Values of mean nearest-neighbour distance and density in crystals that contain scandium

Using Quantum ESPRESSO and LDA, we obtained the mean nearest-neighbour distance and density of 16 crystals that contain scandium, listed in the table that follows. The mean atomic mass listed alongside is simply derived from each formula.

```
crystal         structure  mean nearest-neighbour distance (Å)  mean atomic mass (u)  density (g/cm³)
La2ScTi              Pmm2                                3.120                  92.7              6.1
ScBN2               P-6m2                                1.824                  20.9              3.4
YScIn2N4             P2/m                                2.283                  52.4              7.1
SrMgScCd             P4mm                                3.103                  67.3              4.4
ScTi3N4             Pm-3m                                2.116                  30.6              5.4
MgScB4               Pmmm                                1.992                  18.8              3.3
Sc2Al6Ga3InP12         P1                                2.361                  39.5              3.1
ScCrMo2              P2/m                                2.617                  72.2              8.1
Sc2Ru2AsP             P-6                                2.523                  66.3              7.4
Sc2CuAg            P4/mmm                                2.824                  65.3              6.3
Sc4Cu3Ag            Im-3m                                2.785                  59.8              6.0
LiScO2           P4_12_12                                1.926                  21.0              2.9
CuScO2           P6_3/mmc                                1.867                  35.1              4.8
Sc2AlGa2InN6           C2                                2.087                  37.9              6.2
Y2Sc4AlInN8          Fmmm                                2.191                  38.2              5.5
Sc3AlIn2N6           C2/m                                2.148                  39.6              6.0
```

La2ScTi has the largest mean nearest-neighbour distance in the table, at 3.120 Å, and ScBN2 has the smallest mean nearest-neighbour distance, at 1.824 Å. Broadly, where the mean nearest-neighbour distance is larger, the mean atomic mass is higher too. One exception is given by MgScB4 and CuScO2: the mean nearest-neighbour distance is larger for MgScB4 (1.992 Å) than for CuScO2 (1.867 Å), while the mean atomic mass is lower for MgScB4 (18.8 u) than for CuScO2 (35.1 u).

It should be kept in mind that calculations like these do not show whether each of these crystals can be made, and some have so far existed only on paper.